### Table of Fermi velocity and density of states near the Fermi level: crystals that contain tin

The table collects calculated Fermi velocity and density of states near the Fermi level for 10 crystals that contain tin. The method was r2SCAN, and the program GPAW 26.7.0.

```
crystal           mean Fermi velocity (×10⁵ m/s)  DOS within 0.2 eV of the Fermi level (states/eV per atom)
HgSnSe2 (P4/mmm)                           8.556                                                       0.22
ZnSnSeS (P4/mmm)                           8.732                                                       0.21
Cu2AuSn (P-6m2)                           10.029                                                       0.41
ZnSnSe2 (P4/mmm)                           8.785                                                       0.20
GeSn2 (fluorite)                           9.997                                                       0.41
HfGeSnC (P3m1)                             3.593                                                       0.47
PdSn (NiAs type)                           8.137                                                       0.46
InCu2Sn (Cmmm)                            11.072                                                       0.31
GeSnPbC (P3m1)                             6.245                                                       0.54
ZnPt2Sn (F-43m)                            7.457                                                       0.46
```

By and large, the Fermi velocity falls as the density of states near the Fermi level rises in this table, so that a higher density of states near the Fermi level usually means a lower Fermi velocity. Compare Cu2AuSn with ZnSnSeS. The density of states near the Fermi level of Cu2AuSn is 0.41 states/eV per atom, that of ZnSnSeS 0.21 states/eV per atom, and yet the Fermi velocity of Cu2AuSn (10.029 ×10⁵ m/s) is higher than that of ZnSnSeS (8.732 ×10⁵ m/s).

These calculations cannot tell us whether every crystal listed can be made in practice, and several exist only on paper.